Density, formation energy and volume per atom in crystals of three elements

For 8 crystals of three elements, we calculated the density, formation energy and volume per atom with PBEsol, using Quantum ESPRESSO. The results are collected in the table that follows. One column is different in kind: the mean atomic mass is simply worked out from the formula of each crystal.

| crystal | density (g/cm³) | formation energy (eV/atom) | mean atomic mass (u) | volume per atom (Å³) |
|---|---|---|---|---|
| Ba4SO3 (Pm-3m) | 5.4 | −2.29 | 78.67 | 24.235 |
| KInS2 (R-3m) | 3.9 | −0.95 | 54.51 | 23.507 |
| NbVO4 (Pmma) | 3.3 | −2.47 | 34.64 | 17.580 |
| Ca2HN (R-3m) | 2.5 | −0.90 | 23.79 | 15.559 |
| Ta2CuRu (I4/mmm) | 14.7 | −0.07 | 131.63 | 14.911 |
| SiPbC2 (P-4m2) | 7.8 | 0.74 | 64.83 | 13.758 |
| Ni6BAs2 (P-62m) | 8.8 | −0.31 | 56.98 | 10.735 |
| Fe3Co3Ni2 (Pmmm) | 8.9 | −0.01 | 57.72 | 10.718 |

No crystal here exceeds Ba4SO3 in volume per atom, which reaches 24.235 Å³, and none falls below Fe3Co3Ni2, at 10.718 Å³. Crystals with a higher formation energy tend to have a smaller volume per atom. One exception is Ba4SO3. Its formation energy of −2.29 eV/atom is higher than the −2.47 eV/atom of NbVO4, but its volume per atom, at 24.235 Å³, is larger than that of NbVO4, at 17.580 Å³.